Below are the band gap and ionisation energy of 9 films with (110) faces. All values come from calculations with r2SCAN+D4 in VASP. These calculations use structures that had already been relaxed with PBE.

```
crystal      crystal structure                     film  band gap (eV)  ionisation energy (eV)
AlP(110)                     –    8 Å, P at the surface           1.79                    6.05
CsTlI2(110)                  –  11 Å, Tl at the surface           3.16                    6.05
CdSe(110)          zinc blende                   11.0 Å           1.59                    5.98
CdO(110)           zinc blende                   14.6 Å           0.55                    5.87
MgO(110)           zinc blende                    8.2 Å           3.33                    5.71
CsI(110)                     –  11 Å, Cs at the surface           4.12                    5.40
KI(110)              CsCl type                   12.3 Å           3.75                    5.29
Al2PN(110)                   –    8 Å, N at the surface           1.01                    5.13
Al2SbP(110)                  –   8 Å, Sb at the surface           0.39                    4.58
```

The band gap does not rise or fall with the ionisation energy in any consistent manner here. A mean ionisation energy of 5.25 eV is found for the 3 crystals that contain phosphorus, against 5.72 eV for the remaining ones.